The following table lists 16 crystals of space group Immm together with their static permittivity, density and minimum optical phonon frequency, values that were obtained from PBE calculations carried out in VASP.

| crystal | static relative permittivity | density (g/cm³) | min. optical phonon at Γ (cm⁻¹) |
|---|---|---|---|
| LiC | 6.42 | 1.339 | 287 |
| K3BrCl2 | 5.79 | 2.167 | 64 |
| Na3BrCl2 | 6.92 | 2.488 | 79 |
| Cs3BrCl2 | 6.48 | 3.281 | 36 |
| Mg2ZnS3 | 41.38 | 3.333 | 55 |
| TiSi3O8 | 31.27 | 4.129 | 105 |
| Mg2ZnO3 | 15.11 | 4.580 | 145 |
| Li2PdO2 | 12.15 | 4.760 | 210 |
| Sc2GaN3 | 111.20 | 5.061 | 74 |
| Al2GaN3 | 28.54 | 5.166 | 183 |
| Rb2PtS2 | 9.58 | 5.247 | 53 |
| TiGe3O8 | 30.05 | 5.439 | 92 |
| Sc2InN3 | 49.05 | 5.667 | 130 |
| TiSn3O8 | 23.55 | 6.061 | 99 |
| Ce2ZrO6 | 64.01 | 6.757 | 46 |
| ZrHf3O8 | 31.17 | 8.167 | 69 |

Within this set, LiC has the highest minimum optical phonon frequency, at 287 cm⁻¹, whereas Cs3BrCl2 has the lowest minimum optical phonon frequency, at 36 cm⁻¹. For the crystals considered here, knowing the minimum optical phonon frequency says little about the density, as no consistent relation between them can be seen. Along TiSi3O8 105 cm⁻¹, TiGe3O8 92 cm⁻¹, TiSn3O8 99 cm⁻¹, where the changing element moves down its group, the minimum optical phonon frequency goes up at some steps and down at others.